# Crystals that contain titanium: shear modulus and refractive index

Here are the shear modulus and refractive index of 16 crystals that contain titanium, as obtained from PBE calculations with VASP.

<table>
<tr><th>crystal</th><th>structure</th><th>shear modulus (GPa)</th><th>long-wavelength refractive index</th></tr>
<tr><td>KTiTlF6</td><td>P3m1</td><td>7.50</td><td>1.627</td></tr>
<tr><td>TiO2</td><td>P3_221</td><td>14.35</td><td>1.912</td></tr>
<tr><td>TiO2</td><td>Fd-3m</td><td>17.23</td><td>1.796</td></tr>
<tr><td>NaZrTiBiO6</td><td>Cm</td><td>23.89</td><td>2.057</td></tr>
<tr><td>TiSiO4</td><td>F-43m</td><td>25.67</td><td>1.612</td></tr>
<tr><td>BaMgTi2O6</td><td>Pmm2</td><td>31.95</td><td>2.071</td></tr>
<tr><td>BaCaTi4Pb2O12</td><td>Amm2</td><td>41.76</td><td>2.345</td></tr>
<tr><td>TiSiN2O</td><td>Cc</td><td>45.67</td><td>2.195</td></tr>
<tr><td>Ba2TiO4</td><td>I4/mmm</td><td>54.72</td><td>2.278</td></tr>
<tr><td>ZrHfTiSiO8</td><td>I-4m2</td><td>73.67</td><td>2.142</td></tr>
<tr><td>Ba2HfTiO6</td><td>Amm2</td><td>85.38</td><td>2.233</td></tr>
<tr><td>MgTiO3</td><td>cubic perovskite</td><td>86.06</td><td>2.533</td></tr>
<tr><td>HfTiSiGeO8</td><td>I-4m2</td><td>92.17</td><td>2.258</td></tr>
<tr><td>Ba2ZrTiO6</td><td>Fm-3m</td><td>97.27</td><td>2.377</td></tr>
<tr><td>CaTiO3</td><td>cubic perovskite</td><td>103.79</td><td>2.508</td></tr>
<tr><td>BaTiO3</td><td>cubic perovskite</td><td>106.43</td><td>2.604</td></tr>
</table>

The refractive index ranges from 1.612 for TiSiO4 up to 2.604 for BaTiO3. There is a tendency for the shear modulus to be higher where the refractive index is higher. The trend breaks for TiO2 (P3_221) and TiSiO4. Although TiO2 (P3_221) has the higher refractive index of the two (1.912 and 1.612), its shear modulus is lower, at 14.35 GPa against 25.67 GPa. Compare BaCaTi4Pb2O12 and Ba2ZrTiO6: almost equal in refractive index (2.345 vs. 2.377), yet the shear modulus differs clearly (41.76 GPa vs. 97.27 GPa).